**Sheets that contain zirconium, calculated ionisation energy, mean nearest-neighbour distance, electron affinity and energy above the bulk**

Using CP2K 2026.2 with rev-vdW-DF2, we computed the ionisation energy, mean nearest-neighbour distance, electron affinity and energy above the bulk of 8 sheets that contain zirconium. The table gives the values.

| crystal | form | ionisation energy (eV) | mean nearest-neighbour distance (Å) | electron affinity (eV) | energy above the bulk (J/m²) |
|---|---|---|---|---|---|
| ZrHf3Se8 | 2 layers | 5.767 | 2.68 | 5.31 | 0.4 |
| ZrHfSe4 | single layer | 5.787 | 2.68 | 5.29 | 0.3 |
| ZrHfS4 | 2 layers | 6.595 | 2.54 | 5.54 | 0.4 |
| ZrHf3S8 | single layer | 6.624 | 2.54 | 5.43 | 0.4 |
| ZrSnS4 | 2 layers | 6.910 | 2.58 | 6.81 | 0.4 |
| ZrHfO4 | single layer | 8.169 | 2.09 | 3.66 | 0.3 |
| ZrHfTiSe6 | single layer | 5.564 | 2.62 | 5.43 | 0.4 |
| ZrSeS | 2 layers | 6.020 | 2.61 | 5.42 | 0.4 |

ZrHfO4 came out with the highest ionisation energy, 8.169 eV, while ZrHfTiSe6 had the lowest ionisation energy, 5.564 eV. The mean nearest-neighbour distance and the ionisation energy mostly moved in opposite directions: where the mean nearest-neighbour distance was larger, the ionisation energy was usually lower. ZrHfSe4 and ZrHfTiSe6 went against the tendency. The mean nearest-neighbour distance was larger for ZrHfSe4 (2.68 Å) than for ZrHfTiSe6 (2.62 Å), while the ionisation energy of ZrHfSe4 (5.787 eV) was higher than that of ZrHfTiSe6 (5.564 eV).